## Screening crystals of space group P-6m2 by shear modulus and density

This screening covered 15 crystals of space group P-6m2. Their shear modulus and density were computed with PET-MAD-S 1.6 in UPET and are collected in the table.

| crystal | shear modulus (GPa) | density (g/cm³) |
|---|---|---|
| Zr6AlSiC4 | 100.0 | 5.75 |
| Hf2TaNbN4 | 182.8 | 12.95 |
| LiScSeS | 17.2 | 3.05 |
| TiAl2Ag | 50.6 | 5.34 |
| Ta2Nb3P5 | 112.7 | 8.32 |
| Sc2TiAgN4 | 41.6 | 4.83 |
| Mo2SbP | 106.5 | 8.50 |
| HfNb2WN4 | 161.6 | 11.70 |
| AlRuWC | 104.0 | 11.02 |
| Ca2Cu2AsP | 49.2 | 4.54 |
| Hf7Nb2 | 54.0 | 12.54 |
| V2SeS | 95.0 | 6.17 |
| MgZnGeSb2 | 8.8 | 5.09 |
| Li6SeC | 18.4 | 2.07 |
| CaLiY6 | 13.9 | 3.69 |

- Hf2TaNbN4 has the highest density in the set, at 12.95 g/cm³, while the lowest density belongs to Li6SeC, at 2.07 g/cm³.
- Where the shear modulus is higher, the density is usually higher too.
- Compare Ta2Nb3P5 and Hf7Nb2. The shear modulus of Ta2Nb3P5 (112.7 GPa) is higher than that of Hf7Nb2 (54.0 GPa), but the density of Ta2Nb3P5 (8.32 g/cm³) is lower than that of Hf7Nb2 (12.54 g/cm³).
- Li6SeC and MgZnGeSb2 also go against the tendency: Li6SeC has the higher shear modulus (18.4 GPa against 8.8 GPa), yet its density is lower than that of MgZnGeSb2 (2.07 g/cm³ against 5.09 g/cm³).